This table gives calculated values of the density, elastic constant C12 and transverse speed of sound for 8 crystals of three elements. The calculations were carried out with PET-MAD-S 1.6 in UPET.

| crystal | density (g/cm³) | C12 (GPa) | transverse speed of sound (km/s) |
|---|---|---|---|
| Hf3Ge3N8 (R3) | 7.7 | 115.0 | 1.75 |
| Mg3GaP (Pm-3m) | 2.5 | 19.6 | 2.82 |
| LiIn2Ir (Heusler) | 10.5 | 96.9 | 2.01 |
| CdPb2Se3 (P-3m1) | 7.8 | 42.8 | 1.62 |
| Zr2TiN (P6_3/mmc) | 6.0 | 75.3 | 3.43 |
| GaBP2 (P-4m2) | 3.8 | 36.4 | 4.74 |
| In2SbP (P-4m2) | 5.3 | 24.9 | 2.14 |
| YAgSi (P-62m) | 6.2 | 45.5 | 2.90 |

The values of elastic constant C12 span the interval between Mg3GaP, at 19.6 GPa, and Hf3Ge3N8, at 115.0 GPa. In general, the elastic constant C12 is higher where the density is higher, with some exceptions. A case that does not fit is that of CdPb2Se3 and Zr2TiN. The density is 7.8 g/cm³ for CdPb2Se3 and 6.0 g/cm³ for Zr2TiN, and the elastic constant C12 is 42.8 GPa and 75.3 GPa, so the crystal with the higher density here has the lower elastic constant C12.